## Calculated Fermi velocity and formation energy of crystals of space group R-3m

With PBEsol in GPAW, the Fermi velocity and formation energy were calculated for 7 crystals of space group R-3m, and the table collects the results. Only the mean atomic mass is taken directly from the formula.

| crystal | mean atomic mass (u) | mean Fermi velocity (×10⁵ m/s) | formation energy (eV/atom) |
|---|---|---|---|
| BeSnSe2 | 71 | 5.4 | -0.302 |
| Nb2SiC | 56 | 4.9 | -0.503 |
| NaSnS2 | 51 | 3.6 | -0.747 |
| Zr2NO | 53 | 7.2 | -2.292 |
| CuPd | 85 | 6.2 | -0.083 |
| GaSb | 96 | 13.0 | 0.142 |
| Lu2BiSb | 170 | 7.6 | -0.894 |

As a tendency, crystals whose mean atomic mass is higher also have a higher Fermi velocity. A counterexample is BeSnSe2, whose mean atomic mass of 71 u is higher than the 53 u of Zr2NO, while its Fermi velocity, 5.4 ×10⁵ m/s, is lower than the 7.2 ×10⁵ m/s found for Zr2NO.